**Minimum direct gap and electron affinity of films with (10-10) faces**

This table holds the minimum direct gap and electron affinity that I calculated for 6 films with (10-10) faces. The calculations were done with HSE06 in VASP 6.6.1. The geometries had been relaxed with LDA before I ran these calculations.

| crystal | crystal structure | film | minimum direct gap (eV) | electron affinity (eV) |
|---|---|---|---|---|
| Al5InSb6(10-10) | P31m | 6.5 Å | 1.55 | 4.37 |
| InN(10-10) | wurtzite | 12.2 Å | 0.93 | 4.65 |
| GeS2(10-10) | P3_221 | 11.5 Å | 3.06 | 3.83 |
| AlAs(10-10) | wurtzite | 6.9 Å | 2.49 | 3.58 |
| ZnS(10-10) | wurtzite | 6.5 Å | 3.68 | 2.86 |
| InSb(10-10) | wurtzite | 15.7 Å | 1.13 | 3.71 |

I find the largest electron affinity for InN(10-10) (4.65 eV) and the smallest for ZnS(10-10) (2.86 eV). In most cases a larger electron affinity goes along with a smaller minimum direct gap.

An exception is Al5InSb6(10-10): its electron affinity (4.37 eV) is larger than that of InSb(10-10) (3.71 eV), yet its minimum direct gap (1.55 eV) is larger than that of InSb(10-10) (1.13 eV). Averaged over the 3 crystals that contain indium, the electron affinity is 4.24 eV, against 3.42 eV for the remaining ones.